Density of states near the Fermi level and Fermi velocity in a set of crystals that contain nickel

For 7 crystals that contain nickel, I calculated density of states near the Fermi level and Fermi velocity with PBE in Quantum ESPRESSO, and the table collects them. The crystal structures had been relaxed with LDA before these calculations. Mean atomic mass in the table comes from the formula, not from the calculations.

```
crystal             DOS within 0.2 eV of the Fermi level (states/eV per atom)  mean Fermi velocity (×10⁵ m/s)  mean atomic mass (u)
CoNiSi2 (P4mm)                                                           0.46                           3.410                 43.45
FeNi3 (Cu3Au type)                                                       0.71                           2.981                 57.98
In2CoNi (P4/mmm)                                                         0.53                           4.818                 86.82
NiPtSi2 (P4mm)                                                           0.24                           5.811                 77.49
NiIrSi2 (P4mm)                                                           0.40                           4.409                 76.77
NiPdSi2 (P4mm)                                                           0.28                           6.483                 55.32
MnZn2Ni (P4/mmm)                                                         0.60                           4.163                 61.10
```

Crystals with a higher density of states near the Fermi level mostly have a lower Fermi velocity, though not in every case. Compare In2CoNi with CoNiSi2: In2CoNi has the higher density of states near the Fermi level, 0.53 states/eV per atom against 0.46 states/eV per atom, while its Fermi velocity of 4.818 ×10⁵ m/s is higher than the 3.410 ×10⁵ m/s of CoNiSi2. NiPdSi2 has the highest Fermi velocity here (6.483 ×10⁵ m/s), and FeNi3 the lowest (2.981 ×10⁵ m/s).